**Effective electron mass, minimum direct gap, density and volume per atom across crystals of space group Cmmm**

This table holds calculated values of effective electron mass, minimum direct gap, density and volume per atom for 17 crystals of space group Cmmm. The calculations used r2SCAN and were run in the unnamed plane-wave code.

```
crystal     electron mass (mₑ)  minimum direct gap (eV)  density (g/cm³)  volume per atom (Å³)
InAsO4                   0.199                      0.8            6.386                10.997
InPO4                    0.267                      1.8            5.832                 9.956
YSc4GaN6                 0.295                      0.8            4.985                11.728
Si2GeSnO8                0.327                      3.5            5.659                 9.183
SrZn2O3                  0.352                      1.7            5.306                13.895
HfGeO4                   0.369                      2.3            7.963                10.952
Si2SnCO8                 0.383                      2.6            4.949                 8.804
MgBeC4                   0.415                      2.9            1.986                11.335
SrCaZr2O6                0.554                      3.9            4.963                13.590
BaSrO4                   0.588                      3.1            5.204                15.367
Ba2CaTi3O9               0.624                      2.3            5.419                12.306
TaInO4                   0.724                      3.0            8.059                12.354
NbInO4                   0.725                      2.5            6.086                12.356
AgBiF4                   0.817                      2.0            6.019                18.063
VGaO4                    0.824                      0.7            5.212                 9.806
TiSiO4                   0.917                      1.5            4.261                 9.091
VInO4                    0.954                      0.9            5.662                11.230
```

The effective electron mass is largest for VInO4 at 0.954 mₑ and smallest for InAsO4 at 0.199 mₑ. Across the table, the effective electron mass and the volume per atom vary without a clear connection.